**Minimum direct gap and surface energy for a set of films that contain barium**

The table lists the minimum direct gap and surface energy of 20 films that contain barium, calculated with PBEsol in VASP.

```
crystal,crystal structure,film,minimum direct gap (eV),surface energy (J/m²)
BaSnO2(010),P2_1/c,10.9 Å,1.9,0.28
BaAl2Te4(100),I422,8.5 Å,2.1,0.22
BaLa2ZrO6(001),P2_1/c,6.0 Å,2.9,0.83
BaCl2(010),Pnma,7.0 Å,5.2,0.33
BaSrI2F2(11-20),R-3m,6.4 Å,3.2,0.16
BaGa2As2(010),P2_1/c,14.8 Å,0.9,0.82
BaWO4(110),I4_1/amd,5.7 Å,4.7,0.38
BaSrNF(11-20),R3m,7.7 Å,0.7,0.68
BaZnO2(10-10),P3_121,6.8 Å,2.0,0.90
BaNaBi(10-10),P-62m,7.4 Å,0.3,0.56
BaO(110),rock salt,9.8 Å,1.5,0.89
Ba3In2O6(101),I4/mmm,8.2 Å,1.2,0.69
Ba2YTaO6(110),Fm-3m,6.0 Å,2.3,1.33
BaO2(001),I4/mmm,6.9 Å,2.3,0.29
BaAlAgH6(110),F-43m,8.1 Å,1.0,0.35
BaScIO2(100),Cmcm,6.0 Å,2.3,0.89
Ba2ZrO4(100),I4/mmm,8.3 Å,2.9,0.86
BaCuO2(001),Cmcm,8.0 Å,0.6,0.61
BaSrO4(100),Pmn2_1,10.1 Å,2.5,0.45
BaIF(100),P4/nmm,6.9 Å,3.3,0.39
```

The minimum direct gap is largest for BaCl2(010) and smallest for BaNaBi(10-10). For these crystals, knowing the surface energy says little about the minimum direct gap. BaLa2ZrO6(001) and BaGa2As2(010) have nearly the same surface energy, 0.83 J/m² and 0.82 J/m², but their minimum direct gap differs clearly, 2.9 eV against 0.9 eV.